### Minimum direct gap, ionisation energy, surface energy and mean nearest-neighbour distance of selected films that contain scandium

For 10 films that contain scandium I calculated minimum direct gap, ionisation energy, surface energy and mean nearest-neighbour distance with LDA. The runs were done in Quantum ESPRESSO 7.5, and the results are in the table.

```
crystal          crystal structure    film  minimum direct gap (eV)  ionisation energy (eV)  surface energy (J/m²)  mean nearest-neighbour distance (Å)
Sc2TiSiO7(010)                  Cm  12.9 Å                      3.9                   6.564                    1.5                               1.7613
ScAlO3(11-20)                  R3c   5.0 Å                      4.0                   6.854                    1.7                               1.8601
LaYSc2O6(010)                   Cm   3.4 Å                      2.9                   5.456                    1.3                               2.0023
YScAlN3(11-20)                P3m1   4.7 Å                      0.6                   3.697                    2.7                               2.0371
ScAlN2(110)                 P4/mmm   6.4 Å                      1.3                   3.831                    1.3                               2.0472
ScGaN2(11-20)                 R-3m   7.7 Å                      0.8                   4.214                    2.6                               2.0481
Sc2AlN3(001)                  Cmcm   6.5 Å                      0.6                   3.897                    1.4                               2.0577
Sc2AlIn3N6(010)               C2/m   9.5 Å                      0.7                   4.332                    2.1                               2.0898
ScInN2(010)                   Pmmn   6.8 Å                      1.9                   4.429                    1.2                               2.2147
RbScO2(11-20)                 R-3m   4.8 Å                      2.1                   3.723                    1.2                               2.2166
```

Crystals with a larger minimum direct gap tend to have a higher ionisation energy as well, though not without exceptions. RbScO2(11-20) and Sc2AlIn3N6(010) do not fit the tendency. The minimum direct gap of RbScO2(11-20) is larger (2.1 eV against 0.7 eV), while its ionisation energy is lower (3.723 eV against 4.332 eV). 4 of the crystals contain oxygen. Their mean minimum direct gap is 3.2 eV, compared with 1.0 eV for the rest.